### Refractive index and maximum zone-centre phonon frequency without LO shift for a set of crystals of space group P4/nmm that contain chlorine

The table lists 13 crystals of space group P4/nmm that contain chlorine. For each one it gives the refractive index and maximum zone-centre phonon frequency without LO shift. All values were calculated with PBEsol in VASP.

| crystal | long-wavelength refractive index | max. phonon at Γ, no LO shift (cm⁻¹) |
|---|---|---|
| Na2BH4ClO4 | 1.566 | 3527 |
| Na2AlH4ClO4 | 1.556 | 3521 |
| Na2GaH4ClO4 | 1.587 | 3499 |
| Na2ScH4ClO4 | 1.605 | 3497 |
| Na2InH4ClO4 | 1.616 | 3493 |
| YClO | 2.105 | 521 |
| LaClO | 2.115 | 461 |
| CsLiCl2 | 1.659 | 385 |
| CaClF | 1.775 | 340 |
| SrClF | 1.730 | 311 |
| BaClF | 1.753 | 283 |
| CsCuCl2 | 1.927 | 251 |
| CsAgCl2 | 1.831 | 229 |

The refractive index ranges from 1.556 for Na2AlH4ClO4 up to 2.115 for LaClO. Crystals with a higher refractive index mostly have a lower maximum zone-centre phonon frequency without LO shift. The rule is not strict, though. Not every crystal fits. YClO has a higher refractive index than SrClF, 2.105 against 1.730. Yet its maximum zone-centre phonon frequency without LO shift is higher, 521 cm⁻¹ against 311 cm⁻¹.